What follows is a table of shear modulus, bulk modulus and mean nearest-neighbour distance for 12 crystals that contain oxygen, computed with MACE-MPA-0+D3(BJ) in MACE 0.3.16.

```
crystal      structure  shear modulus (GPa)  bulk modulus (GPa)  mean nearest-neighbour distance (Å)
HfSiN2O             Cc                50.93                  88                                 1.72
Mg3ZnSiGeO8       P3m1                43.67                 114                                 1.81
Mg3ZnGe2O8       P-3m1                46.69                 117                                 1.86
Sc2GaInO6        P-3m1                44.21                 155                                 2.07
GdGa3O6             R3                63.02                 164                                 1.98
Ba3Hf2TiO9       P-3m1               101.22                 166                                 2.21
ScInO3             R-3                71.61                 168                                 2.09
Mg4Zn3O7           R3m                90.22                 170                                 2.12
Ba2TaAlO6        Fm-3m               101.18                 170                                 2.15
Sc3Zn2GaO8        R-3m                71.64                 173                                 2.03
Al3InO6             Pc               116.00                 219                                 1.90
HfSi2GeO8         P2/m               156.13                 258                                 1.82
```

The shear modulus ranges from 43.67 GPa for Mg3ZnSiGeO8 up to 156.13 GPa for HfSi2GeO8. There is a tendency for a higher shear modulus to go with a higher bulk modulus. It is a tendency, not a strict rule. Compare Ba3Hf2TiO9 with Sc3Zn2GaO8: the shear modulus is 101.22 GPa for Ba3Hf2TiO9 and 71.64 GPa for Sc3Zn2GaO8, so Ba3Hf2TiO9 has the higher shear modulus. Even so, its bulk modulus of 166 GPa is lower than the 173 GPa of Sc3Zn2GaO8. The 3 crystals that contain hafnium have a mean shear modulus of 102.76 GPa, the others one of 72.03 GPa.